This section treats 6 arsenic-doped crystals. The table gives their maximum gap near the Fermi level and substitution energy, each computed with PBE in ABINIT.

```
crystal   crystal structure                                                                defect  max. gap near the Fermi level (eV)  substitution energy (eV)
Si14GeSn              P-42m                                            As-doped, cell of 32 atoms                               0.305                     0.526
LiPSe2                   Cc   As-doped, +2.4% biaxial strain in the (100) plane, cell of 32 atoms                               0.484                     1.095
InP             zinc blende                                            As-doped, cell of 32 atoms                               0.361                     0.035
SiC                wurtzite  As-doped, +1.5% biaxial strain in the (0001) plane, cell of 36 atoms                               1.814                     4.104
BaSeS                    Cc                                            As-doped, cell of 24 atoms                               0.293                     1.350
GaP             zinc blende                                            As-doped, cell of 32 atoms                               1.482                     0.212
```

The data reveal no systematic link between the substitution energy and the maximum gap near the Fermi level. Throughout, the defects are neutral, and the pure elements serve as the reference for the atoms that are exchanged.